**Distance to the site's neighbours, change in volume per atom and density of states near the Fermi level of point defects in crystals that contain tungsten**

Calculations with r2SCAN in VASP provide the distance to the site's neighbours, change in volume per atom and density of states near the Fermi level of the 11 point defects in crystals that contain tungsten compiled below.

```
crystal,crystal structure,defect,mean distance to neighbours (Å),change in volume (%),DOS within 0.4 eV of the Fermi level (states/eV per atom)
NbAl10W,P312,10% Cd,2.876,4.257,0.43
Ru6WMo,P-6m2,16.7% Ag,2.742,2.210,0.74
Nb2W2Mo,Cm,25% Zr,2.847,1.998,0.67
NbW2MoSi8,Cmmm,12.5% Ga,2.668,1.756,0.29
WMo,CsCl type,25% Nb,2.751,1.281,0.47
TiTaW2,P-3m1,16.7% Hf,3.009,1.091,0.95
W,bcc,3.12% Nb,2.765,0.272,0.39
W3Mo5N8,P3m1,4.17% O,2.239,0.190,0.39
HfNbWC3,P3m1,8.33% N,2.322,0.013,0.31
Ti3WC4,R-3m,8.33% V,2.133,-0.713,0.30
WMo6C7,P-6m2,16.7% V,2.148,-1.434,0.30
```

Among the entries, the largest change in volume per atom belongs to NbAl10W with 10% Cd, at 4.257 %, and the smallest to WMo6C7 with 16.7% V, at −1.434 %. The data show a tendency for the distance to the site's neighbours to be larger in crystals whose change in volume per atom is larger.

Comparing Ru6WMo with 16.7% Ag with TiTaW2 with 16.7% Hf gives a counterexample. The change in volume per atom of Ru6WMo with 16.7% Ag (2.210 %) exceeds that of TiTaW2 with 16.7% Hf (1.091 %), while the distance to the site's neighbours of Ru6WMo with 16.7% Ag (2.742 Å) is smaller than that of TiTaW2 with 16.7% Hf (3.009 Å). NbW2MoSi8 with 12.5% Ga and W with 3.12% Nb do not follow the tendency either. The change in volume per atom of NbW2MoSi8 with 12.5% Ga (1.756 %) is larger than that of W with 3.12% Nb (0.272 %), and the distance to the site's neighbours of NbW2MoSi8 with 12.5% Ga (2.668 Å) is nevertheless smaller than that of W with 3.12% Nb (2.765 Å).